Calculations with PBEsol, run in VASP, provide the distance to the site's neighbours, change in volume per atom and maximum atomic spin moment of the 8 chromium-doped crystals in the table below.

```
crystal   crystal structure                      defect  mean distance to neighbours (Å)  change in volume (%)  max. spin moment of an atom (μB)
Ba3Mn2O8               R-3m  Cr-doped, cell of 26 atoms                            1.698                  0.18                               1.6
Si2GeN4                  Cc  Cr-doped, cell of 28 atoms                            1.832                  0.16                               1.8
Fe3O4                 Fd-3m  Cr-doped, cell of 28 atoms                            1.965                 −0.19                               3.5
MnN2O6                 Pa-3  Cr-doped, cell of 36 atoms                            1.973                 −3.26                               4.5
SnO2                   Pa-3  Cr-doped, cell of 24 atoms                            1.960                 −2.82                               2.0
MnF2               P4_2/mnm  Cr-doped, cell of 24 atoms                            2.111                 −0.42                               4.5
AlFeCo2             Heusler  Cr-doped, cell of 32 atoms                            2.444                  0.11                               2.7
Mn3O4              I4_1/amd  Cr-doped, cell of 28 atoms                            1.905                 −0.62                               4.0
```

The distance to the site's neighbours ranges from 1.698 Å for Cr-doped Ba3Mn2O8 to 2.444 Å for Cr-doped AlFeCo2. The distance to the site's neighbours and the maximum atomic spin moment tend to rise together: a larger distance to the site's neighbours usually comes with a larger maximum atomic spin moment. Cr-doped AlFeCo2 runs against this tendency: its distance to the site's neighbours is larger than that of Cr-doped MnN2O6 (2.444 Å against 1.973 Å), yet its maximum atomic spin moment is smaller (2.7 μB against 4.5 μB).